Ionisation energy, band gap and electron affinity of sheets that contain oxygen

We report here the ionisation energy, band gap and electron affinity of 10 sheets that contain oxygen, as calculated at the PBE0@PBE level in GPAW. All calculations were carried out on structures relaxed beforehand with rev-vdW-DF2.

| crystal | form | ionisation energy (eV) | band gap (eV) | electron affinity (eV) |
|---|---|---|---|---|
| PbO | 5 layers | 5.2 | 2.949 | 2.2 |
| SnPbO2 | 4 layers | 5.5 | 2.064 | 3.4 |
| PbHClO | 2 layers | 7.0 | 4.563 | 2.4 |
| MgPbO2 | 2 layers | 5.2 | 3.280 | 1.9 |
| PbSeO3 | 2 layers | 7.1 | 5.149 | 2.0 |
| MoO3 | 3 layers | 10.0 | 3.998 | 6.0 |
| LiSbO2 | 3 layers | 5.9 | 3.071 | 2.8 |
| GeSnO2 | single layer | 6.6 | 3.220 | 3.4 |
| WO2 | 4 layers | 6.8 | 2.506 | 4.3 |
| CdMoTeO6 | single layer | 9.3 | 5.327 | 4.0 |

In general, the ionisation energy tends to be higher where the band gap is larger. This tendency is not without exceptions. MgPbO2 has a larger band gap than WO2 (3.280 eV against 2.506 eV), yet its ionisation energy is lower (5.2 eV against 6.8 eV). Crystals that contain lead, of which there are 5, show a mean ionisation energy of 6.0 eV, against 7.7 eV for the rest of the table.